## A table of density, lattice parameter a and formation energy for crystals of space group P3m1 that contain selenium

The density, lattice parameter a and formation energy shown below were not measured but calculated, with PBE+D3(BJ) in VASP 6.6.1, for 13 crystals of space group P3m1 that contain selenium.

| crystal | density (g/cm³) | a (Å) | formation energy (eV/atom) |
|---|---|---|---|
| Sc6TeSe5 | 4.87 | 3.789 | -1.421 |
| Hf3TiSe5S3 | 6.66 | 3.619 | -1.408 |
| Hf3TiTe4Se4 | 7.64 | 3.743 | -1.038 |
| WMo3Se2S6 | 6.36 | 3.181 | -0.904 |
| K2Al2Se3S | 3.07 | 4.002 | -0.884 |
| TiWSe3S | 7.02 | 3.314 | -0.837 |
| W4Se3S5 | 8.57 | 3.199 | -0.789 |
| W2Mo2Se5S3 | 7.72 | 3.229 | -0.739 |
| NbWMo2Se8 | 7.58 | 3.314 | -0.682 |
| TaWMo2Se8 | 8.16 | 3.317 | -0.669 |
| NbW3Te2Se6 | 8.95 | 3.369 | -0.487 |
| Pt5Te4Se5S | 10.02 | 3.876 | -0.366 |
| Ga4Hg4Se7S | 7.02 | 3.714 | -0.164 |

If we compare the density with the lattice parameter a, no clear pattern appears in these data.